For a first look at films with (11-20) faces, the table shows the band gap, electron affinity and mean nearest-neighbour distance of 8 of them, as calculated with PBE in VASP.

| crystal | crystal structure | film | band gap (eV) | electron affinity (eV) | mean nearest-neighbour distance (Å) |
|---|---|---|---|---|---|
| B2PN(11-20) | P3m1 | 4.3 Å | 0.2 | 5.2 | 1.6012 |
| LiO(11-20) | P6_3/mmc | 6.3 Å | 2.3 | 2.1 | 1.7392 |
| Ga5As4P(11-20) | R3m | 8.1 Å | 1.1 | 3.9 | 2.4372 |
| Al2CO(11-20) | P-6m2 | 5.2 Å | 1.7 | 3.1 | 1.9430 |
| GeSnTeS(11-20) | R3m | 4.2 Å | 1.1 | 3.8 | 2.5976 |
| GaInP2(11-20) | R3m | 6.1 Å | 0.6 | 4.7 | 2.4121 |
| MgCdTe2(11-20) | R3m | 9.3 Å | 1.9 | 3.7 | 2.7851 |
| KBiS2(11-20) | R-3m | 8.3 Å | 2.1 | 2.4 | 2.7356 |

The electron affinity runs from 2.1 eV for LiO(11-20) up to 5.2 eV for B2PN(11-20). There is a tendency here: a larger band gap usually goes along with a smaller electron affinity. Here is one case that does not fit: the band gap is 1.9 eV for MgCdTe2(11-20) and 1.7 eV for Al2CO(11-20), while the electron affinity is 3.7 eV for MgCdTe2(11-20) and 3.1 eV for Al2CO(11-20), so MgCdTe2(11-20) has the larger electron affinity of the two. The crystals that contain phosphorus, 3 in all, have a mean electron affinity of 4.6 eV, while the other crystals have a mean of 3.0 eV.